Calculations with PBE in SIESTA 5.4.2 gave the maximum atomic spin moment, defect formation energy and maximum gap near the Fermi level for 11 point defects in crystals that contain magnesium, which are tabulated below.

| crystal | crystal structure | defect | max. spin moment of an atom (μB) | defect formation energy (eV) | max. gap near the Fermi level (eV) |
|---|---|---|---|---|---|
| SrMg2FeH8 | P-3m1 | H vacancy (next to 1 Fe), cell of 35 atoms | 0.59 | 1.5 | 0.8 |
| MgMo2P2O10 | P1 | Mo vacancy (site 2 of 2), cell of 29 atoms | 0.79 | 1.4 | 1.3 |
| MgZnTe2 | P3m1 | Zn vacancy (site 2 of 2), cell of 31 atoms | 0.02 | 2.3 | 1.5 |
| MgZnO2 | R3m | Zn vacancy (site 1 of 2), cell of 31 atoms | 0.45 | 5.8 | 1.7 |
| MgZnGe2O6 | Pmc2_1 | Zn vacancy, cell of 39 atoms | 0.35 | 5.9 | 2.1 |
| BaSrMgWO6 | F-43m | Mg-on-W antisite, cell of 40 atoms | 0.54 | 8.6 | 2.5 |
| Mg3ZnO4 | P-42m | Zn vacancy, −1% biaxial strain in the (001) plane, cell of 31 atoms | 0.40 | 6.3 | 2.6 |
| MgO | P6_3/mmc | Mg vacancy, cell of 31 atoms | 0.35 | 3.0 | 3.3 |
| Mg2SiGeO6 | R3 | Ge vacancy, cell of 39 atoms | 0.58 | 9.6 | 3.4 |
| MgF2 | P4_2/mnm | Mg vacancy, +1.5% biaxial strain in the (001) plane, cell of 23 atoms | 0.37 | 12.8 | 6.9 |
| RbMgF3 | cubic perovskite | Rb vacancy, cell of 34 atoms | 0.06 | 6.6 | 6.9 |

The defect formation energy tended to rise with the maximum gap near the Fermi level. One deviation concerned the Mg vacancy in MgO and the Zn vacancy in MgZnGe2O6. Although the Mg vacancy in MgO had the larger maximum gap near the Fermi level, with 3.3 eV against 2.1 eV, its defect formation energy (3.0 eV) was lower than that of the Zn vacancy in MgZnGe2O6 (5.9 eV).